## Calculated change in volume per atom and substitution energy of point defects in crystals that contain zirconium

This table contains change in volume per atom and substitution energy of 11 point defects in crystals that contain zirconium, computed at the PET-OMat-S level with UPET.

| crystal | crystal structure | defect | change in volume (%) | substitution energy (eV) |
|---|---|---|---|---|
| ZrRuO4 | Cmmm | Nb-doped, cell of 24 atoms | 1.812 | -5.062 |
| ZrSiC2 | P3m1 | As-doped, cell of 36 atoms | 2.713 | -1.271 |
| Sr2ZrHfO6 | I4/m | La-doped, cell of 40 atoms | -0.136 | -0.649 |
| ZrTiSi2Ge2 | C2 | As-doped, cell of 36 atoms | 0.506 | -0.300 |
| ZrN | I4/mmm | Hf-doped, −0.75% biaxial strain in the (001) plane, cell of 32 atoms | -0.118 | -0.051 |
| ZrMo2 | cubic Laves | Mn-doped, cell of 24 atoms | -1.316 | 0.053 |
| ZrZn2 | cubic Laves | Ta-doped, cell of 24 atoms | -1.601 | 0.844 |
| ZrTe | NiAs type | I-doped, cell of 36 atoms | -0.024 | 1.155 |
| Zr3Ti2Si3 | P6_3/mcm | W-doped, cell of 32 atoms | -1.661 | 1.265 |
| ZrO2 | P4_2/nmc | Nb-doped, cell of 24 atoms | -1.288 | 3.388 |
| Zr3HfO8 | Amm2 | Nb-doped, cell of 24 atoms | -1.279 | 3.480 |

As-doped ZrSiC2 shows the largest change in volume per atom of the table and W-doped Zr3Ti2Si3 the smallest. In general, the substitution energy is lower where the change in volume per atom is larger. An exception is seen for Nb-doped Zr3HfO8 and Ta-doped ZrZn2: Nb-doped Zr3HfO8 has the larger change in volume per atom of the two (-1.279 % against -1.601 %), yet its substitution energy is higher (3.480 eV against 0.844 eV). The defects are neutral, and their energies are given for atoms exchanged with the pure elements.